This table summarizes defect formation energy, maximum shift of a host atom, density of states near the Fermi level and outward shift of the neighbours of 11 point defects in crystals that contain selenium, as computed at the PBEsol level with the unnamed code.

| crystal | crystal structure | defect | defect formation energy (eV) | max. shift of a host atom (Å) | DOS within 0.4 eV of the Fermi level (states/eV per atom) | mean outward shift of neighbours (Å) |
|---|---|---|---|---|---|---|
| Sc8Se | P-62m | Sc vacancy (12-fold site), cell of 26 atoms | 1.588 | 0.122 | 1.26 | 0.05 |
| KNi2Se2 | I4/mmm | Ni vacancy, cell of 24 atoms | 0.335 | 0.045 | 1.05 | -0.02 |
| NiSbSe | P2_13 | Se-on-Ni antisite, cell of 24 atoms | 1.879 | 0.243 | 0.44 | 0.24 |
| Nb4VSe8 | P6_3/mmc | V-on-Nb antisite (site 2 of 2), cell of 26 atoms | 0.739 | 0.070 | 0.43 | -0.07 |
| TaMo3Se8 | – | Se vacancy (site 4 of 4), sheet, cell of 35 atoms | 2.658 | 0.189 | 0.42 | -0.07 |
| ZrVSe4 | Pc | Se vacancy (site 4 of 4), cell of 23 atoms | 1.229 | 0.292 | 0.39 | 0.20 |
| ZrHfTaSe6 | – | Se vacancy (next to 2 Ta and 1 Zr), sheet, cell of 26 atoms | 2.368 | 0.490 | 0.34 | 0.40 |
| ZnGaAgSe3 | Cm | Zn-on-Ga antisite, cell of 36 atoms | 0.305 | 0.061 | 0.17 | 0.01 |
| TaSn2SeS5 | – | Sn vacancy, sheet, cell of 35 atoms | 3.185 | 0.515 | 0.15 | 0.17 |
| Cd2SeS | P4/mmm | S vacancy, cell of 31 atoms | 1.675 | 0.155 | 0.12 | 0.15 |
| Cd3Te2Se | C2 | Te-on-Cd antisite (next to 2 Se and 2 Te), cell of 24 atoms | 1.725 | 1.036 | 0.07 | 0.25 |

Among all entries, the Te-on-Cd antisite in Cd3Te2Se has the largest maximum shift of a host atom at 1.036 Å, while the Ni vacancy in KNi2Se2 has the smallest at 0.045 Å. Where the maximum shift of a host atom is larger, the outward shift of the neighbours is usually larger too. An exception is the Se vacancy in TaMo3Se8, whose maximum shift of a host atom of 0.189 Å exceeds that of the Zn-on-Ga antisite in ZnGaAgSe3 (0.061 Å), yet whose outward shift of the neighbours (-0.07 Å) is smaller than that of the Zn-on-Ga antisite in ZnGaAgSe3 (0.01 Å). Defect energies are for neutral defects, with atoms exchanged with the pure elements.